This table gathers the density and mean nearest-neighbour distance of 13 crystals of four elements, all computed at the MACE-MPA-0 level with MACE.

```
crystal     structure  density (g/cm³)  mean nearest-neighbour distance (Å)
Hf2Ti2NbC5        R3m             8.81                               2.2365
Nb4VC2N3        P-6m2             7.50                               2.2020
MnFeNiPt         Pmmm            11.54                               2.6293
ZrIn2PbO6         R32             7.42                               2.1136
NaNb2AgO6          R3             5.39                               2.0168
Na4SiGeO6          Cm             2.87                               1.8951
YSc3InN5         Imm2             5.44                               2.2793
Al3NiRhIr        P3m1             9.07                               2.5516
Mg3CdGe4O8         Pm             4.13                               1.9294
TiSi2GeO8        P3m1             2.12                               1.6733
Hf2TiNbO8        Cmmm             7.10                               2.0444
Ba2Ti2SO5        Pmm2             5.16                               2.1080
BaSr2Ti3O9      P-3m1             5.29                               2.1440
```

Crystals with a larger mean nearest-neighbour distance tend, on the whole, to have a higher density as well. The trend fails for BaSr2Ti3O9 against Hf2TiNbO8: BaSr2Ti3O9 leads in mean nearest-neighbour distance (2.1440 Å against 2.0444 Å), but its density is lower (5.29 g/cm³ against 7.10 g/cm³). The spread in mean nearest-neighbour distance is bounded by TiSi2GeO8, at 1.6733 Å, and MnFeNiPt, at 2.6293 Å.